Here we summarize revTPSS calculations in VASP 6.6.1 of the mean nearest-neighbour distance and density for 11 elemental crystals.

```
crystal  structure  mean nearest-neighbour distance (Å)  density (g/cm³)
Ta             fcc                                2.959           16.404
Ir             bcc                                2.664           21.924
Ti             fcc                                2.882            4.696
Ge         diamond                                2.471            5.191
Al             fcc                                2.833            2.788
Sn            Cmcm                                2.828            5.188
C          diamond                                1.542            3.533
C         P6_3/mmc                                1.538            3.523
Re             hcp                                2.729           21.293
Mo             hcp                                2.747           10.067
Y              fcc                                3.553            4.655
```

The density is highest for Ir, with 21.924 g/cm³, and lowest for Al, with 2.788 g/cm³. We see no clear trend linking the mean nearest-neighbour distance to the density in this set. The crystals Re and Mo have nearly the same mean nearest-neighbour distance, 2.729 Å and 2.747 Å, but clearly different values of density, 21.293 g/cm³ and 10.067 g/cm³.